Outward shift of the neighbours, maximum shift of a host atom, maximum gap near the Fermi level and maximum atomic spin moment calculated for point defects in crystals that contain iodine

In this example, 6 point defects in crystals that contain iodine are compared. Their outward shift of the neighbours, maximum shift of a host atom, maximum gap near the Fermi level and maximum atomic spin moment were calculated with rev-vdW-DF2, using VASP.

```json
[
  {"crystal": "Mg3ICl5", "crystal structure": "P31m", "defect": "Mg-on-Cl antisite (site 1 of 2), cell of 27 atoms", "mean outward shift of neighbours (Å)": -0.40, "max. shift of a host atom (Å)": 0.47, "max. gap near the Fermi level (eV)": 1.98, "max. spin moment of an atom (μB)": 0.05},
  {"crystal": "PbI2", "crystal structure": "CdI2 type", "defect": "I vacancy, −3% biaxial strain in the (0001) plane, cell of 26 atoms", "mean outward shift of neighbours (Å)": -0.21, "max. shift of a host atom (Å)": 0.27, "max. gap near the Fermi level (eV)": 0.97, "max. spin moment of an atom (μB)": 0.09},
  {"crystal": "Ge3I4Br2", "crystal structure": "P-3m1", "defect": "I vacancy (site 1 of 2), cell of 35 atoms", "mean outward shift of neighbours (Å)": -0.19, "max. shift of a host atom (Å)": 0.25, "max. gap near the Fermi level (eV)": 0.94, "max. spin moment of an atom (μB)": 0.13},
  {"crystal": "SbSI", "crystal structure": "Pnma", "defect": "Sb-on-S antisite, cell of 24 atoms", "mean outward shift of neighbours (Å)": 0.08, "max. shift of a host atom (Å)": 0.23, "max. gap near the Fermi level (eV)": 0.74, "max. spin moment of an atom (μB)": 0.13},
  {"crystal": "BiSI", "crystal structure": "Pnma", "defect": "Bi vacancy, cell of 23 atoms", "mean outward shift of neighbours (Å)": -0.99, "max. shift of a host atom (Å)": 2.19, "max. gap near the Fermi level (eV)": 0.68, "max. spin moment of an atom (μB)": 0.16},
  {"crystal": "TaI2Cl2", "crystal structure": "Immm", "defect": "I vacancy (site 2 of 2), cell of 29 atoms", "mean outward shift of neighbours (Å)": 0.09, "max. shift of a host atom (Å)": 0.16, "max. gap near the Fermi level (eV)": 0.65, "max. spin moment of an atom (μB)": 0.22}
]
```

Of all crystals in the table, the Mg-on-Cl antisite in Mg3ICl5 has the largest maximum gap near the Fermi level, 1.98 eV, while the I vacancy in TaI2Cl2 has the smallest maximum gap near the Fermi level, 0.65 eV. When the crystals are compared in pairs, the one with the larger maximum gap near the Fermi level usually has the smaller maximum atomic spin moment.